Overview of volume per atom and density for crystals of space group I4/mmm

For 7 crystals of space group I4/mmm, the table lists volume per atom and density. These are calculated values, obtained with PBE in VASP 6.6.1. The mean atomic masses come straight from the chemical formulae rather than from the calculations.

| crystal | volume per atom (Å³) | mean atomic mass (u) | density (g/cm³) |
|---|---|---|---|
| InB3 | 11.70 | 36.8 | 5.2 |
| WCl2F2 | 13.71 | 58.5 | 7.1 |
| TaSi2 | 14.77 | 79.0 | 8.9 |
| TiRu2 | 16.54 | 83.3 | 8.4 |
| Ga2Te2S | 25.36 | 85.3 | 5.6 |
| Mo3Pb | 17.51 | 123.8 | 11.7 |
| Ta2Bi2O | 22.62 | 159.2 | 11.7 |

- Ga2Te2S has the largest volume per atom in the table, at 25.36 Å³, and InB3 the smallest, at 11.70 Å³.
- If you compare two crystals, the one with the larger volume per atom usually has the higher mean atomic mass as well.
- The trend breaks down for Ga2Te2S and Mo3Pb. Although Ga2Te2S has the larger volume per atom of the two (25.36 Å³ and 17.51 Å³), its mean atomic mass is lower than that of Mo3Pb (85.3 u and 123.8 u).